## Comparing crystals that contain sulfur by mean nearest-neighbour distance, density and band gap

Here are 10 crystals that contain sulfur with their mean nearest-neighbour distance, density and band gap. Every value comes from a rev-vdW-DF2 calculation run in VASP.

```
crystal     structure  mean nearest-neighbour distance (Å)  density (g/cm³)  band gap (eV)
BiSb3Se5S          Pm                               2.8119            6.134           0.19
WSn3Te7S           Pm                               2.8039            6.851           0.00
Zr2Se3S          P3m1                               2.6526            5.114           0.23
MoSnSe2S2        P3m1                               2.5604            5.575           0.00
TaReTeS3         P3m1                               2.4913            8.359           0.00
Ga2TeS            R3m                               2.4879            4.732           0.50
HfTiVTe2S4         Cm                               2.4874            5.466           0.00
GaSBr            Pmmn                               2.4603            4.361           1.36
MgTiS3           P4mm                               2.3272            2.285           0.81
PdPtSe2S2        P2_1                               2.3087            6.907           0.15
```

Crystals with a higher density tend to have a smaller band gap, though not in every case. The trend does not hold for PdPtSe2S2 and MoSnSe2S2. With 6.907 g/cm³ against 5.575 g/cm³, PdPtSe2S2 is the one whose density is higher, but its band gap is larger (0.15 eV against 0.00 eV). The same thing happens with BiSb3Se5S and HfTiVTe2S4. With 6.134 g/cm³, BiSb3Se5S has the higher density of the two (HfTiVTe2S4 has 5.466 g/cm³), and still its band gap is larger, at 0.19 eV against 0.00 eV for HfTiVTe2S4.